**Computed band gap and effective electron mass for crystals that contain barium**

This entry gives the calculated band gap and effective electron mass for 9 crystals that contain barium, obtained with PBEsol in SIESTA. Before these calculations, a relaxation with r2SCAN fixed the crystal structures.

```
crystal              band gap (eV)  electron mass (mₑ)
Ba2YScSe5 (Cmc2_1)           1.515                 0.5
BaMg2AsP (P4mm)              1.108                 0.3
Ba3SrNb2O9 (P-3m1)           2.861                 0.8
Ba2Zr3SnO9 (P4/mmm)          3.038                 1.0
BaSrTi2O6 (Pmm2)             1.920                 0.6
Ba3HfTi2O9 (Pmm2)            2.094                 0.7
Ba3ZrTi2O9 (Cmm2)            2.079                 0.6
Ba2HgB2O6 (R-3m)             1.836                 0.4
Ba3WO6 (R-3)                 2.997                 1.0
```

Ba2Zr3SnO9 shows the largest band gap in the table, at 3.038 eV, while BaMg2AsP shows the smallest band gap, at 1.108 eV. Crystals with a larger effective electron mass tend to have a larger band gap as well, though not in every case. Against the trend, the band gap of Ba2YScSe5 is smaller than that of Ba2HgB2O6, 1.515 eV against 1.836 eV, although its effective electron mass is larger, 0.5 mₑ against 0.4 mₑ.